# Calculated distance to the site's neighbours and change in volume per atom for point defects in crystals that contain bromine

The table below lists the distance to the site's neighbours and change in volume per atom of 9 point defects in crystals that contain bromine, all calculated with r2SCAN+rVV10 in VASP.

```
crystal     crystal structure                                           defect  mean distance to neighbours (Å)  change in volume (%)
BaBrF                  P4/nmm                                         12.5% Te                            3.551                   2.2
InBr                     Cmcm                       Cl-doped, cell of 24 atoms                            3.110                  -0.7
MnBr2                    R-3m                       Ag-doped, cell of 36 atoms                            2.799                  -0.4
Al2Se2BrCl               Pmm2  25% Sb, −1.2% biaxial strain in the (001) plane                            2.680                   3.2
TiBrO                    Pmmn                                         12.5% Te                            2.627                   3.3
PdBr2                    C2/c                                         6.25% Te                            2.518                  -0.5
NbMnBr6                 P-31m                                          16.7% S                            2.389                  -1.3
RuBr3                P6_3/mcm                        S-doped, cell of 24 atoms                            2.188                  -0.5
IrRuBr6                 P-31m                        S-doped, cell of 24 atoms                            2.184                   0.2
```

For distance to the site's neighbours, the extremes are BaBrF with 12.5% Te at 3.551 Å and S-doped IrRuBr6 at 2.184 Å, the former being the largest and the latter the smallest in the set. As far as this table goes, knowing the distance to the site's neighbours of a crystal tells one little about its change in volume per atom.